**A table of density of states near the Fermi level, mean nearest-neighbour distance and density for crystals of space group Pmm2 that contain tin**

For 12 crystals of space group Pmm2 that contain tin, the density of states near the Fermi level, mean nearest-neighbour distance and density were calculated with PBE, using CP2K. The results are gathered in the table below. Unlike the other columns, the mean atomic mass does not come from the calculations but from the formula of each crystal.

| crystal | DOS within 0.2 eV of the Fermi level (states/eV per atom) | mean atomic mass (u) | mean nearest-neighbour distance (Å) | density (g/cm³) |
|---|---|---|---|---|
| Au6GeSn | 0.287 | 171.64 | 2.908 | 15.0 |
| GeSn2Pb5 | 0.228 | 168.26 | 2.878 | 7.2 |
| Au5PdSn2 | 0.298 | 166.09 | 2.930 | 14.4 |
| Ag5PdSn2 | 0.296 | 110.40 | 2.918 | 9.6 |
| CuAg5Sn2 | 0.296 | 105.04 | 2.926 | 9.3 |
| GeSnPbC | 0.327 | 102.64 | 2.409 | 6.9 |
| Sn2TeN | 0.391 | 94.76 | 2.623 | 6.4 |
| TaVSnC | 0.572 | 90.65 | 2.190 | 8.5 |
| Cu5PdSn2 | 0.311 | 82.70 | 2.676 | 9.0 |
| NbSiSnC | 0.620 | 62.93 | 2.150 | 6.0 |
| Si3Ge3SnC | 0.189 | 54.11 | 2.236 | 4.5 |
| V2GeSnH2 | 0.546 | 49.21 | 2.126 | 6.8 |

If we compare the density with the mean nearest-neighbour distance, we see a general tendency for a higher density to come with a larger mean nearest-neighbour distance. TaVSnC and Sn2TeN are one example that goes against this tendency. TaVSnC has the higher density (8.5 g/cm³ against 6.4 g/cm³), but its mean nearest-neighbour distance is smaller: 2.190 Å against 2.623 Å.

A clear trend appears in Cu5PdSn2 9.0 g/cm³, Ag5PdSn2 9.6 g/cm³, Au5PdSn2 14.4 g/cm³, where only one element changes down a group: the density increases from each crystal to the next. Of all the crystals listed, Au6GeSn has the highest density, at 15.0 g/cm³. The lowest density belongs to Si3Ge3SnC, at 4.5 g/cm³. The mean density is 6.5 g/cm³ for the 4 crystals that contain carbon, and 9.7 g/cm³ for those that do not.